For 13 crystals of space group Cm, we report the density and effective hole mass as obtained from calculations with PBE, run in Quantum ESPRESSO 7.5.

```
crystal     density (g/cm³)  hole mass (mₑ)
Cs3KSe6               3.922           2.215
Ba3PbS2O10            4.793           2.389
Y2Sc3InN6             5.518           0.402
ZnPb4Te3S2            6.809           0.857
Zr2HfTiO8             5.410           3.515
Mg2TiSiO6             3.620           3.705
Li2CuTeS3I            3.667           0.777
Sc4AlInN6             4.983           0.461
AlGaO3                4.654           3.699
ScAlIn2N4             5.241           1.395
GeSnTeS               5.356           0.159
CaSiGe2S5             3.172           0.455
YSc2Al2N5             4.531           0.443
```

In this table, the effective hole mass and the density show no clear relation to each other. Among the crystals listed, the highest density belongs to ZnPb4Te3S2 (6.809 g/cm³) and the lowest density to CaSiGe2S5 (3.172 g/cm³). A close match in effective hole mass does not imply a close match in density, as the comparison of Sc4AlInN6 and CaSiGe2S5 shows: their effective hole masses are 0.461 mₑ and 0.455 mₑ, their densities 4.983 g/cm³ and 3.172 g/cm³.